The table below lists outward shift of the neighbours, maximum gap near the Fermi level and maximum shift of a host atom for 9 tellurium vacancies in crystals that contain tellurium. All values were calculated with PBE+D3(BJ) in VASP.

| crystal | crystal structure | defect | mean outward shift of neighbours (Å) | max. gap near the Fermi level (eV) | max. shift of a host atom (Å) |
|---|---|---|---|---|---|
| InSbTeSe2 | R3m | Te vacancy, cell of 34 atoms | 0.279 | 0.2 | 0.29 |
| Mo2TeSe3 | Pmm2 | Te vacancy, cell of 23 atoms | -0.091 | 0.2 | 0.11 |
| BiSb3Te6 | R3m | Te vacancy (site 3 of 6), cell of 29 atoms | -0.165 | 0.2 | 0.39 |
| BiSbTe2Se | Pm | Te vacancy (next to 3 Bi and 3 Sb), cell of 29 atoms | -0.176 | 0.2 | 0.46 |
| Sb2Te2Se | P1 | Te vacancy (site 1 of 4), cell of 29 atoms | -0.167 | 0.2 | 0.34 |
| Sb2TeSe2 | R3m | Te vacancy, +2% biaxial strain in the (0001) plane, cell of 34 atoms | -0.147 | 0.2 | 0.19 |
| As2Te3 | C2/m | Te vacancy (site 1 of 3), cell of 29 atoms | 0.052 | 0.2 | 0.11 |
| BiSb3Te4Se2 | R3m | Te vacancy (site 4 of 4), cell of 29 atoms | -0.156 | 0.3 | 0.24 |
| Rb2Te | antifluorite | Te vacancy, cell of 23 atoms | 0.024 | 1.3 | 0.02 |

Crystals with a larger maximum shift of a host atom mostly have a smaller outward shift of the neighbours. It is a tendency, not a strict rule. Against this, the Te vacancy in InSbTeSe2 has a larger maximum shift of a host atom than the Te vacancy in Mo2TeSe3 (0.29 Å against 0.11 Å). Its outward shift of the neighbours, 0.279 Å, is larger than that of the Te vacancy in Mo2TeSe3, -0.091 Å.